For 14 point defects in crystals that contain nitrogen, the table gives the maximum shift of a host atom and outward shift of the neighbours as calculated with PBE in VASP 6.6.1.

```
crystal     crystal structure                                                                              defect  max. shift of a host atom (Å)  mean outward shift of neighbours (Å)
ZrHf3Nb2N6               P3m1                                          Hf vacancy (site 1 of 3), cell of 35 atoms                            0.2                                 0.096
BN                   wurtzite                                                         B vacancy, cell of 35 atoms                            0.2                                 0.150
VN                   P6_3/mmc                                           V vacancy (site 1 of 2), cell of 31 atoms                            0.2                                 0.087
HfTaN2                  P-6m2                                                 Hf-on-Ta antisite, cell of 36 atoms                            0.0                                 0.034
Y2Sc2AlN5                  Cm                                          N vacancy (next to 1 Al), cell of 29 atoms                            0.1                                 0.076
In2PN                     R3m                                                         N vacancy, cell of 27 atoms                            0.6                                 0.067
Ti2BrN2Cl                   –                                   Ti vacancy (site 2 of 2), sheet, cell of 23 atoms                            0.2                                 0.085
Sc2AlN3                I4/mmm                                                        Sc vacancy, cell of 29 atoms                            0.4                                 0.132
YSc2InN4                 P4mm                            N vacancy (next to 1 In, 1 Sc and 4 Y), cell of 31 atoms                            0.1                                 0.034
Sc2AlInN4                Pmmm                                                 In-on-Sc antisite, cell of 32 atoms                            0.2                                 0.046
MoN                  P6_3/mmc  Mo vacancy (site 2 of 2), −1% biaxial strain in the (0001) plane, cell of 31 atoms                            0.1                                 0.000
TaNbN                      Cm                                           N vacancy (site 2 of 2), cell of 26 atoms                            0.0                                 0.010
NbVN2                    Pmma                                                  Nb-on-V antisite, cell of 32 atoms                            0.0                                 0.043
Ti2NbN3                I4/mmm                                 N vacancy (next to 4 Nb and 2 Ti), cell of 29 atoms                            0.1                                -0.064
```

As a tendency, the outward shift of the neighbours is larger in those crystals whose maximum shift of a host atom is larger. The N vacancy in In2PN and the Hf vacancy in ZrHf3Nb2N6 go against this tendency: the N vacancy in In2PN has the larger maximum shift of a host atom of the two (0.6 Å against 0.2 Å), yet its outward shift of the neighbours, 0.067 Å, is smaller than that of the Hf vacancy in ZrHf3Nb2N6, 0.096 Å.